For 12 crystals of space group P-3m1, the mean nearest-neighbour distances given below were calculated at the TPSS level using VASP. The values of mean atomic mass derive from the composition, not from the calculations.

```
crystal	mean atomic mass (u)	mean nearest-neighbour distance (Å)
MgBe2N2	14	1.8612
CaCd2Sb2	102	2.9730
Zr2CN	52	2.3237
Hf2GeN4	69	1.9428
Rb2PtC2	78	2.1873
SrMg2Bi2	111	3.0524
BaMg2Bi2	121	3.0981
CaMg2Bi2	101	3.0124
Ti3Ru2Os	89	2.6572
Hf2SiN4	63	1.8844
AuPd	152	2.7220
Ti3RuOs2	104	2.6601
```

As a rule, though not without exception, the crystals with a larger mean nearest-neighbour distance also show a higher mean atomic mass. The tendency does not hold for Zr2CN and Hf2GeN4. Although Zr2CN has a larger mean nearest-neighbour distance (2.3237 Å, against 1.9428 Å for Hf2GeN4), its mean atomic mass of 52 u is lower than the 69 u of Hf2GeN4. A further exception concerns SrMg2Bi2 and AuPd. SrMg2Bi2 has the larger mean nearest-neighbour distance (3.0524 Å against 2.7220 Å), yet its mean atomic mass (111 u) is lower than that of AuPd (152 u). In the series CaMg2Bi2 3.0124 Å, SrMg2Bi2 3.0524 Å, BaMg2Bi2 3.0981 Å, where one element moves down its group, the mean nearest-neighbour distance rises at each step. In terms of mean nearest-neighbour distance, BaMg2Bi2 (3.0981 Å) and MgBe2N2 (1.8612 Å) mark the two ends of the range.